For 11 crystals of space group R-3m I computed the density, maximum zone-centre phonon frequency without LO shift and minimum optical phonon frequency with LDA in SIESTA, and the results are collected in the table below.

```
crystal	density (g/cm³)	max. phonon at Γ, no LO shift (cm⁻¹)	min. optical phonon at Γ (cm⁻¹)
AgSn2As2	7.270	167	61
LiSn2As2	5.822	264	48
Zn3CdCl8	3.944	273	54
AuIrS2	10.207	473	73
ZrWC2	11.145	691	120
MgZnSe2	5.378	282	72
TlBiSe2	8.303	148	51
GeSnTe2	6.537	148	-46
Sb2S3	4.912	292	64
Bi2S3	6.993	272	50
Ga2TeS	5.973	170	90
```

Sorting by density tells little about the minimum optical phonon frequency here, as the two do not appear to be related. Of all the entries, ZrWC2 shows the highest density (11.145 g/cm³) and Zn3CdCl8 the lowest (3.944 g/cm³).

The phonon frequencies are given with a sign convention in which imaginary values appear as negative numbers. If you see one, the structure is not stable in the form shown.